**Gap between filled and empty levels and maximum atomic spin moment of point defects in crystals that contain nitrogen**

The table lists the gap between filled and empty levels and maximum atomic spin moment of 9 point defects in crystals that contain nitrogen. All values were calculated with r2SCAN0 in VASP 6.6.1. All geometries had been optimized with r2SCAN before this work.

| crystal | crystal structure | defect | gap between filled and empty levels (eV) | max. spin moment of an atom (μB) |
|---|---|---|---|---|
| SiGe2Sn3N8 | Pm | 16.7% V | 3.1 | 0.99 |
| Si3Ge2SnN8 | C2 | Ge vacancy, cell of 27 atoms | 2.8 | 0.60 |
| ScAl2InN4 | P3m1 | Sc vacancy, cell of 31 atoms | 2.2 | 0.60 |
| Zn4Si3GeN8 | P1 | Zn vacancy (site 1 of 4), cell of 31 atoms | 1.9 | 0.58 |
| Sc4AlInN6 | C2/m | F interstitial, cell of 49 atoms | 2.7 | 0.53 |
| Li14P2N6O3 | P-3 | Li vacancy (9-fold site), cell of 24 atoms | 0.0 | 0.22 |
| Sc3Al4GaN8 | Cm | N vacancy (site 4 of 8), cell of 31 atoms | 2.0 | 0.17 |
| BN | zinc blende | Hg-doped, cell of 54 atoms | 0.0 | 0.15 |
| Mg2SiGeN4 | Pc | 12.5% S | 1.3 | 0.14 |

The largest maximum atomic spin moment in the table belongs to SiGe2Sn3N8 with 16.7% V (0.99 μB). The smallest maximum atomic spin moment belongs to Mg2SiGeN4 with 12.5% S (0.14 μB). Maximum atomic spin moment and gap between filled and empty levels mostly rise together. A larger maximum atomic spin moment usually comes with a larger gap between filled and empty levels. Compare the Li vacancy in Li14P2N6O3 with Mg2SiGeN4 with 12.5% S. The maximum atomic spin moment of the Li vacancy in Li14P2N6O3 is larger, at 0.22 μB against 0.14 μB. But its gap between filled and empty levels is smaller, at 0.0 eV against 1.3 eV.